## Crystals of space group R3 that contain nitrogen, calculated band gaps

Calculations with LDA in VASP gave the band gaps of 6 crystals of space group R3 that contain nitrogen, which are listed here. The calculations used structures previously relaxed with r2SCAN. The mean atomic mass is derived from the formula of each crystal and is not a calculated quantity.

```
crystal,band gap (eV),mean atomic mass (u)
ZrHf3W2N6,0.000,89.9
ZrHf3WMoN6,0.000,82.5
ZrHf3Mo2N6,0.000,75.2
Hf3Si3N8,2.633,52.3
Si3Sn3N8,1.452,39.5
Zr3Si3N8,2.343,33.6
```

As a rule, though with exceptions, the crystals with a larger band gap have a lower mean atomic mass. Hf3Si3N8 and Si3Sn3N8 run against this tendency: Hf3Si3N8 has the larger band gap (2.633 eV against 1.452 eV), yet its mean atomic mass is higher (52.3 u against 39.5 u). For the 3 crystals that contain silicon, the mean band gap is 2.143 eV. For the remaining crystals it is 0.000 eV.

Band gaps calculated with LDA are usually smaller than measured ones.